Point defects in crystals that contain oxygen: gap between filled and empty levels and maximum atomic spin moment

This table covers 8 point defects in crystals that contain oxygen. For each one it gives the gap between filled and empty levels and maximum atomic spin moment. We calculated these with HSE06@PBE, using GPAW 26.7.0. The crystal structures were relaxed with r2SCAN before these calculations.

```
crystal,crystal structure,defect,gap between filled and empty levels (eV),max. spin moment of an atom (μB)
K2WO4,C2/m,"Ta-doped, cell of 28 atoms",1.2,0.30
Mg2ZrO4,I-42d,12.5% N,2.6,0.27
CaH2CClO3,C2/m,"Te-doped, cell of 32 atoms",1.2,0.35
K2BaMgP2O8,P-3m1,"Sn-doped, cell of 42 atoms",2.1,0.34
PbSb2S3O3,Cm,"Sn-doped, cell of 27 atoms",1.0,0.23
CaZn3O4,Amm2,12.5% N,2.4,0.28
YTaO4,P2/c,"Y vacancy, cell of 23 atoms",1.6,0.32
Rb2MoO4,C2/m,"N-doped, cell of 28 atoms",2.1,0.26
```

Mg2ZrO4 with 12.5% N has the largest gap between filled and empty levels in the table, at 2.6 eV. Sn-doped PbSb2S3O3 has the smallest gap between filled and empty levels, at 1.0 eV. There is no clear trend between gap between filled and empty levels and maximum atomic spin moment in this set of crystals.